A table of substitution energy and maximum gap near the Fermi level for silicon-doped crystals

Here we have calculated the substitution energy and maximum gap near the Fermi level for 10 silicon-doped crystals, using HSE06 as the method and the unnamed code as the program, and collected the results in a table.

```
crystal     crystal structure                      defect  substitution energy (eV)  max. gap near the Fermi level (eV)
ZnAg2GeTe4                I-4  Si-doped, cell of 32 atoms                    -0.088                                1.03
ZnSnAs2                 I-42d  Si-doped, cell of 32 atoms                     0.107                                0.82
InCuTe2                 I-42d  Si-doped, cell of 32 atoms                     2.148                                0.58
ZnTe              zinc blende  Si-doped, cell of 32 atoms                     2.970                                1.20
ZnSe                 wurtzite  Si-doped, cell of 36 atoms                     3.204                                1.17
ZnS                       R3m  Si-doped, cell of 30 atoms                     3.377                                1.86
LiTaO3                    R3c  Si-doped, cell of 40 atoms                     9.395                                3.00
ZrO2                   P2_1/c  Si-doped, cell of 24 atoms                     9.618                                2.40
BaTiO3                    R3m  Si-doped, cell of 35 atoms                     9.931                                1.84
SrTiO3                 I4/mcm  Si-doped, cell of 40 atoms                    10.746                                1.55
```

There is a clear trend between the substitution energy and the maximum gap near the Fermi level. On the whole, the crystals with a higher substitution energy also show a larger maximum gap near the Fermi level. The comparison of Si-doped SrTiO3 with Si-doped LiTaO3 goes against the trend. Although Si-doped SrTiO3 has the higher substitution energy of the two, 10.746 eV rather than 9.395 eV, its maximum gap near the Fermi level is smaller: 1.55 eV against 3.00 eV. Of all the crystals listed, Si-doped LiTaO3 has the largest maximum gap near the Fermi level (3.00 eV) and Si-doped InCuTe2 the smallest (0.58 eV). All defects here are neutral, and their energies refer to atoms exchanged with the pure elements.